Each row is one of 15 point defects in crystals that contain gallium. The columns give the change in volume per atom and distance to the site's neighbours. These are calculated values, obtained with WC in SIESTA.

```
crystal     crystal structure                      defect  change in volume (%)  mean distance to neighbours (Å)
Ga2PN                    P3m1                      25% Si                −1.450                            1.759
GaInO3               P6_3/mmc                    16.7% Ge                −1.032                            1.996
Al2Ga2InN5                R3m                     6.67% O                 1.152                            2.038
GaIn3AsN3                  Pm                    16.7% Cd                −1.370                            2.218
GaN               zinc blende  Sb-doped, cell of 32 atoms                 3.854                            2.244
AlGa2PN2                   Cm                    12.5% Hg                 1.820                            2.305
GaTlAsP                  Pmm2                    12.5% Si                 0.254                            2.362
Ga5As3P2                I-4m2  Si-doped, cell of 30 atoms                 0.276                            2.408
AlGaIn2As4                R3m                    12.5% Ge                −0.312                            2.526
GaIn2P3                  P3m1                    8.33% Ge                 0.844                            2.590
Ga2SbAs                 P-4m2  Se-doped, cell of 32 atoms                −0.110                            2.603
GaIn3P4                   R3m                      25% Se                 7.190                            2.608
GaBi              zinc blende                      25% Se                −3.060                            2.667
GaAu                     Pnma                      25% Si                −1.453                            2.723
GaInCu2Se4                I-4  Pb-doped, cell of 32 atoms                 2.647                            2.808
```

The distance to the site's neighbours is largest for Pb-doped GaInCu2Se4 and smallest for Ga2PN with 25% Si. The values are 2.808 Å and 1.759 Å. Knowing the distance to the site's neighbours of a crystal here does not help predict its change in volume per atom.

A similar distance to the site's neighbours does not mean a similar change in volume per atom. GaIn2P3 with 8.33% Ge and GaIn3P4 with 25% Se have 2.590 Å and 2.608 Å, but 0.844 % and 7.190 %. For the 5 crystals that contain nitrogen, the distance to the site's neighbours averages 2.113 Å. For the remaining crystals it averages 2.529 Å.